### Density of states near the Fermi level and degree of spin polarisation near the Fermi level for a set of crystals that contain manganese

All values in the table are calculated. They cover the density of states near the Fermi level and degree of spin polarisation near the Fermi level of 13 crystals that contain manganese and come from r2SCAN runs in VASP. The geometries used here come from an earlier relaxation with PBE.

| crystal | structure | DOS within 0.2 eV of the Fermi level (states/eV per atom) | degree of spin polarisation (%) |
|---|---|---|---|
| MnCoSb2As2 | Pm | 0.355 | 38 |
| Mn2Ni3Pd3 | P-4m2 | 0.613 | 51 |
| BaMn2As2 | I4/mmm | 0.716 | 5 |
| Mn2Fe3CoNi4 | P4mm | 0.614 | 46 |
| MnFe3Ni2Pd2 | P4mm | 0.668 | 60 |
| MnPtSiGe | P2_1 | 0.420 | 24 |
| MnGaNiPt | F-43m | 0.629 | 45 |
| Mn2PdPt | P4mm | 0.826 | 1 |
| Nb2MnSi6 | C222 | 0.240 | 40 |
| MnSnSe3 | R3 | 0.424 | 39 |
| MnSnTe3 | R3 | 0.469 | 20 |
| MnFePt2 | Pmmm | 0.518 | 45 |
| Mn6AlIn | Pm-3 | 1.034 | 17 |

We see no obvious link between degree of spin polarisation near the Fermi level and density of states near the Fermi level in this set.